We consider 11 crystals of space group P3m1 that contain arsenic. Their mean nearest-neighbour distance and band gap were calculated at the r2SCAN level with GPAW 26.7.0 and are listed in the table. The mean atomic mass in the table is not a result of the calculations but follows directly from the formula.

| crystal | mean nearest-neighbour distance (Å) | mean atomic mass (u) | band gap (eV) |
|---|---|---|---|
| B3AsP2 | 1.97 | 28.22 | 1.26 |
| AlB2AsP2 | 2.07 | 30.91 | 0.76 |
| InBSbAs | 2.29 | 80.58 | 0.22 |
| Al2BiAs | 2.56 | 84.47 | 0.20 |
| AlSbAs2 | 2.53 | 74.65 | 0.00 |
| VMoAs2 | 2.51 | 74.18 | 0.00 |
| In3AsPN | 2.39 | 77.39 | 0.00 |
| MgSiAs2 | 2.38 | 50.56 | 0.00 |
| MgGeAs2 | 2.44 | 61.69 | 0.00 |
| MgSnAs2 | 2.58 | 73.21 | 0.00 |
| MgPbAs2 | 2.63 | 95.34 | 0.00 |

Crystals with a larger band gap tend to have a smaller mean nearest-neighbour distance, although the trend is not strict. Compared with In3AsPN, Al2BiAs has a larger band gap (0.20 eV versus 0.00 eV) but a mean nearest-neighbour distance that is larger (2.56 Å versus 2.39 Å), contrary to the general tendency. In the series MgSiAs2 2.38 Å, MgGeAs2 2.44 Å, MgSnAs2 2.58 Å, MgPbAs2 2.63 Å, only one element changes, moving down a group of the periodic table, and the mean nearest-neighbour distance rises at each step.